Calculated elastic constant C13, minimum optical phonon frequency and maximum zone-centre phonon frequency without LO shift for crystals of three elements

For this table I ran MACE with MACE-MPA-0 on 11 crystals of three elements and took their elastic constant C13, minimum optical phonon frequency and maximum zone-centre phonon frequency without LO shift from the output.

| crystal | structure | C13 (GPa) | min. optical phonon at Γ (cm⁻¹) | max. phonon at Γ, no LO shift (cm⁻¹) |
|---|---|---|---|---|
| AlNiCu | I4mm | 128.90 | 187.30 | 290.94 |
| AlNiRu | P3m1 | 122.48 | 116.94 | 335.46 |
| AlInP2 | P-4m2 | 69.75 | 110.13 | 391.63 |
| AlRhRu | P3m1 | 151.09 | 104.45 | 337.62 |
| Nb2BAs | P6_3/mmc | 171.06 | 102.56 | 485.09 |
| ZrCdO3 | R-3 | 84.49 | 102.39 | 594.58 |
| AlGa2Sb3 | I-4m2 | 39.73 | 56.61 | 289.07 |
| Cd5CuO6 | P31m | 80.39 | 52.03 | 440.97 |
| Si8SnC | R3m | 54.80 | 45.47 | 693.34 |
| CsInS2 | I4/mcm | 3.12 | 27.98 | 307.92 |
| Na3AgO2 | R-3m | 24.97 | -78.39 | 467.50 |

The minimum optical phonon frequency ranges from -78.39 cm⁻¹ for Na3AgO2 up to 187.30 cm⁻¹ for AlNiCu. Where the elastic constant C13 is higher, the minimum optical phonon frequency is mostly higher as well. Compare Nb2BAs with AlNiRu. The elastic constant C13 of Nb2BAs is 171.06 GPa, that of AlNiRu 122.48 GPa, but the minimum optical phonon frequency of Nb2BAs, 102.56 cm⁻¹, is lower than that of AlNiRu, 116.94 cm⁻¹. A further case is ZrCdO3 compared with AlInP2. With 84.49 GPa against 69.75 GPa, ZrCdO3 has a higher elastic constant C13, though its minimum optical phonon frequency is lower, at 102.39 cm⁻¹ for ZrCdO3 and 110.13 cm⁻¹ for AlInP2. If I take only the 5 crystals that contain aluminium, the minimum optical phonon frequency averages 115.09 cm⁻¹. The others average 42.01 cm⁻¹.

A quick word on the phonon frequencies in the table: where a value is negative, it stands for an imaginary frequency, and that tells us the structure isn't stable as it stands.